Volume per atom and effective electron mass for crystals of space group Im-3m, as calculated

The following table holds 10 crystals of space group Im-3m. For each of them the volume per atom and effective electron mass were calculated with PBEsol, and the program used was VASP.

```
crystal	volume per atom (Å³)	electron mass (mₑ)
K4BrCl3	27.316	0.37
YAl3F12	13.869	0.58
Cs4SnPb3Br12	39.956	0.17
Cs4BrCl3	34.975	0.32
Cs4IBr3	40.478	0.30
Ba4Zr3HfO12	14.624	0.47
Y3AlF12	18.229	0.62
Cs3RbCl4	32.814	0.38
Cs4Sn3PbCl12	33.977	0.17
La3Al4BiO12	10.691	1.11
```

The effective electron mass and the volume per atom tend to move in opposite directions: crystals with a larger effective electron mass usually have a smaller volume per atom. One exception: Cs4IBr3 has a larger effective electron mass than Cs4Sn3PbCl12 (0.30 mₑ against 0.17 mₑ), while its volume per atom is larger (40.478 Å³ against 33.977 Å³). Splitting the table in two, we find a mean volume per atom of 36.440 Å³ for the 5 crystals that contain caesium and of 16.946 Å³ for the rest.